For 9 crystals of space group R-3, the maximum atomic spin moment and band gap on the k-point mesh were calculated with r2SCAN, using VASP, and are collected in the table below. All crystal structures had first been relaxed with PBE+U, and the calculations start from these. Gaps under 0.1 eV are given as zero.

```
crystal      max. spin moment of an atom (μB)  gap on the k-point mesh (eV)
Ca2NiB6O12                                1.7                          3.30
Sr2NiB6O12                                1.7                          3.29
Ba2NiB6O12                                1.7                          3.28
CaV2Ni2O8                                 1.6                          2.31
Mn3ZnO7                                   2.9                          1.81
CoSnO3                                    2.7                          0.76
Mn7ZnO12                                  3.9                          0.00
Mn4Cr3CdO12                               3.8                          0.00
VFeO3                                     4.0                          0.00
```

The band gap on the k-point mesh drops steadily down the group, as the series Ca2NiB6O12 3.30 eV, Sr2NiB6O12 3.29 eV, Ba2NiB6O12 3.28 eV shows. On the whole, the band gap on the k-point mesh and the maximum atomic spin moment move in opposite directions: where the band gap on the k-point mesh is larger, the maximum atomic spin moment is mostly smaller. Not every pair follows the tendency. Ca2NiB6O12 has the larger band gap on the k-point mesh (3.30 eV, compared with 2.31 eV for CaV2Ni2O8), yet its maximum atomic spin moment is larger (1.7 μB, compared with 1.6 μB). If we take only the 4 crystals that contain nickel, the mean band gap on the k-point mesh is 3.04 eV. The crystals outside this group give a mean of 0.51 eV.